**Films that contain oxygen: calculated minimum direct gap and electron affinity**

The following table gives calculated values of minimum direct gap and electron affinity for 16 films that contain oxygen. The calculations were carried out in VASP at the optB86b-vdW level. The geometries entering the calculations had been obtained earlier by relaxation with PBEsol.

| crystal | crystal structure | film | minimum direct gap (eV) | electron affinity (eV) |
|---|---|---|---|---|
| NaAlO2(11-20) | R-3m | 7.2 Å | 2.72 | 2.305 |
| AlIn2Cu3O6(100) | – | 14 Å, O at the surface | 0.20 | 5.684 |
| TaAgO3(11-20) | R-3c | 11.0 Å | 2.01 | 3.909 |
| TiO2(100) | P4_2/mnm | 4.6 Å | 3.28 | 4.898 |
| MgZnO2(010) | Pmc2_1 | 5.6 Å | 2.04 | 3.528 |
| Sr2SO3(100) | – | 10 Å, S at the surface | 1.80 | 3.495 |
| NbInO4(001) | P2/c | 7.7 Å | 2.71 | 4.103 |
| YVO4(100) | I4_1/amd | 7.1 Å | 3.27 | 4.389 |
| MgO(001) | – | 10 Å, Mg at the surface | 3.49 | 1.946 |
| YNbO4(100) | P2_1 | 15.3 Å | 2.62 | 4.414 |
| Mg3Ge2O5(001) | – | 10 Å, Ge at the surface | 2.62 | 3.373 |
| Sr2SeO3(100) | – | 10 Å, Se at the surface | 1.34 | 3.791 |
| Ga2O3(0001) | R-3c | 9.0 Å | 2.95 | 4.235 |
| SrO2(100) | – | 10 Å, O at the surface | 2.23 | 1.991 |
| ZrSiO4(101) | I4_1/a | 12.9 Å | 3.62 | 2.502 |
| Ba2SO(11-20) | R-3m | 6.2 Å | 1.59 | 2.263 |

No evident connection between the electron affinity and the minimum direct gap can be read from the table. Within the table, ZrSiO4(101) has the largest minimum direct gap, at 3.62 eV, while AlIn2Cu3O6(100) has the smallest, at 0.20 eV.